Table of minimum direct gap and ionisation energy for films that contain gallium

This table holds calculated values of the minimum direct gap and ionisation energy for 7 films that contain gallium. All calculations used optB88-vdW and were run in SIESTA. The crystal structures were relaxed beforehand with PBEsol, a different method from the one used for these values.

| crystal | crystal structure | film | minimum direct gap (eV) | ionisation energy (eV) |
|---|---|---|---|---|
| AlGaO3(10-11) | R-3 | 8.1 Å | 2.82 | 7.440 |
| Al2GaAs3(11-20) | P3m1 | 4.0 Å | 2.05 | 5.558 |
| GaIn3N4(010) | Cm | 3.4 Å | 1.57 | 5.445 |
| GaIn2P3(11-20) | P3m1 | 4.1 Å | 2.07 | 5.440 |
| Ga2InP3(010) | Imm2 | 5.9 Å | 0.86 | 5.363 |
| Ga2InAs3(11-20) | P3m1 | 4.1 Å | 1.84 | 5.226 |
| GaInSbAs(11-20) | P3m1 | 6.5 Å | 1.06 | 5.068 |

In most cases, the crystal with the larger minimum direct gap also has the higher ionisation energy. Against the tendency, the ionisation energy of GaIn2P3(11-20) is lower than that of Al2GaAs3(11-20) (5.440 eV against 5.558 eV), even though GaIn2P3(11-20) has the larger minimum direct gap (2.07 eV against 2.05 eV). The largest minimum direct gap belongs to AlGaO3(10-11), at 2.82 eV. The smallest belongs to Ga2InP3(010), at 0.86 eV.